### Minimum direct gaps of crystals that contain boron

For 10 crystals that contain boron we calculated the minimum direct gaps with rSCAN, using VASP, and the results are collected in the table below. Each structure was first relaxed with PBEsol, and these calculations started from the result. The mean atomic mass listed in the table is taken from the formula rather than from the calculations.

```
crystal      structure  mean atomic mass (u)  minimum direct gap (eV)
GaBP2             P3m1                    36                     1.28
Al2BAsP2          P3m1                    34                     1.49
Sc2In2BN5          R3m                    40                     1.86
GaBSeO2           Ima2                    38                     2.05
ScGa2BN4            Cm                    31                     2.56
GaBSO2            Ima2                    29                     2.71
GaB2N3            Imm2                    22                     3.67
Al2B3N5            R3m                    16                     4.26
AlBN2              R3m                    16                     4.37
BN         zinc blende                    12                     9.53
```

Of all the crystals listed, BN has the largest minimum direct gap (9.53 eV) and GaBP2 the smallest (1.28 eV). There is a general tendency for the mean atomic mass to be lower where the minimum direct gap is larger. Sc2In2BN5 and GaBP2 go against this tendency: with a minimum direct gap of 1.86 eV, Sc2In2BN5 exceeds GaBP2 (1.28 eV) in this respect, yet its mean atomic mass, 40 u, is higher than that of GaBP2, 36 u.